Calculated density and Young's modulus of crystals that contain nitrogen

Collected here are the density and Young's modulus of 11 crystals that contain nitrogen. None of the values is taken from experiment, since each was obtained in an r2SCAN+D3(BJ) calculation with the unnamed code.

```
crystal               density (g/cm³)  Young's modulus (GPa)
CuH12C4Br2N20 (P4nc)            2.260                  13.73
TeH4CN2 (P2_1/c)                2.486                  12.50
PNF2 (Cmc2_1)                   2.567                  19.83
AsPN2F4 (Cm)                    3.083                  17.72
AsNF2 (Cmc2_1)                  3.546                  15.62
Sc3Ga2InN6 (R3)                 4.912                 155.46
ScAlGa4N6 (Cm)                  5.196                 235.67
AlGa2N3 (Cmc2_1)                5.270                 302.04
Ba6GaN5 (P6_3/mcm)              5.443                  39.49
Sc2AlInN4 (Cm)                  5.520                 354.70
AlGaInN3 (Cc)                   5.788                 247.31
```

At the upper end of the Young's modulus values stands Sc2AlInN4 with 354.70 GPa, and at the lower end stands TeH4CN2 with 12.50 GPa. A general tendency emerges from the data, in that a higher Young's modulus is usually found in crystals with a higher density.

One pair that departs from this trend is AsNF2 and PNF2. Although the density of AsNF2 is higher (3.546 g/cm³ compared with 2.567 g/cm³), its Young's modulus of 15.62 GPa is lower than the 19.83 GPa found for PNF2. In the results for Ba6GaN5 and ScAlGa4N6, the expected ordering is broken once more, as the Young's modulus of Ba6GaN5, 39.49 GPa, is lower than the 235.67 GPa of ScAlGa4N6, even though Ba6GaN5 has the higher density, with 5.443 g/cm³ compared with 5.196 g/cm³.